Calculated basal-plane Drude plasma energy and mean nearest-neighbour distance for crystals of space group R-3m

Using VASP 6.6.1 and PBE, we determined the basal-plane Drude plasma energy and mean nearest-neighbour distance of 9 crystals of space group R-3m. The table summarizes these results.

| crystal | basal-plane Drude plasma energy (eV) | mean nearest-neighbour distance (Å) |
|---|---|---|
| ZrVC2 | 4.1 | 2.18 |
| Al3Cu | 9.6 | 2.67 |
| Li3In2 | 5.7 | 2.85 |
| AgBi2 | 8.5 | 3.10 |
| HfTiB2 | 6.0 | 2.31 |
| ZrNbC2 | 5.3 | 2.28 |
| NaTiS2 | 2.7 | 2.58 |
| Ni3O2 | 2.9 | 1.79 |
| PdPt | 7.4 | 2.78 |

Across the table, the mean nearest-neighbour distance and the basal-plane Drude plasma energy mostly increased together. Against this tendency, the mean nearest-neighbour distance of Li3In2 (2.85 Å) exceeded that of Al3Cu (2.67 Å), while the basal-plane Drude plasma energy of Li3In2, at 5.7 eV, was lower than that of Al3Cu, at 9.6 eV.

A further exception was found for NaTiS2 and ZrVC2: NaTiS2 had the larger mean nearest-neighbour distance (2.58 Å against 2.18 Å), yet its basal-plane Drude plasma energy of 2.7 eV was lower than the 4.1 eV of ZrVC2. The calculations placed AgBi2 at the top of the range in mean nearest-neighbour distance, with 3.10 Å, and Ni3O2 at the bottom, with 1.79 Å.